Listed below are 7 iridium-doped crystals that contain silicon with their substitution energy and density of states near the Fermi level, as obtained from PBEsol calculations in VASP 6.6.1.

| crystal | crystal structure | defect | substitution energy (eV) | DOS within 0.4 eV of the Fermi level (states/eV per atom) |
|---|---|---|---|---|
| CoNiSi4 | R-3m | Ir-doped, cell of 24 atoms | 0.0 | 0.228 |
| PdPtSiGe | Pm | Ir-doped, cell of 32 atoms | 0.0 | 0.260 |
| BaPtSi3 | I4mm | Ir-doped, cell of 25 atoms | 0.4 | 0.318 |
| ZrPtSi2 | Pmn2_1 | Ir-doped, cell of 32 atoms | -0.1 | 0.342 |
| NiRuSi2 | P4/mmm | Ir-doped, cell of 32 atoms | 0.4 | 0.375 |
| CoNiSi2 | Pmmm | Ir-doped, −3.6% biaxial strain in the (100) plane, cell of 32 atoms | 0.5 | 0.506 |
| Co3Ru2Si5 | P4/mmm | Ir-doped, cell of 40 atoms | 0.5 | 0.530 |

Ir-doped CoNiSi4 has the lowest density of states near the Fermi level in the table, at 0.228 states/eV per atom. The highest density of states near the Fermi level, 0.530 states/eV per atom, is found for Ir-doped Co3Ru2Si5. Crystals with a higher density of states near the Fermi level tend to have a higher substitution energy. The tendency does not hold in every case. Compare Ir-doped ZrPtSi2 and Ir-doped CoNiSi4: the former has the higher density of states near the Fermi level (0.342 states/eV per atom against 0.228 states/eV per atom), but its substitution energy is lower (-0.1 eV against 0.0 eV). Mean density of states near the Fermi level: 0.307 states/eV per atom for the 3 crystals that contain platinum, 0.410 states/eV per atom for the rest.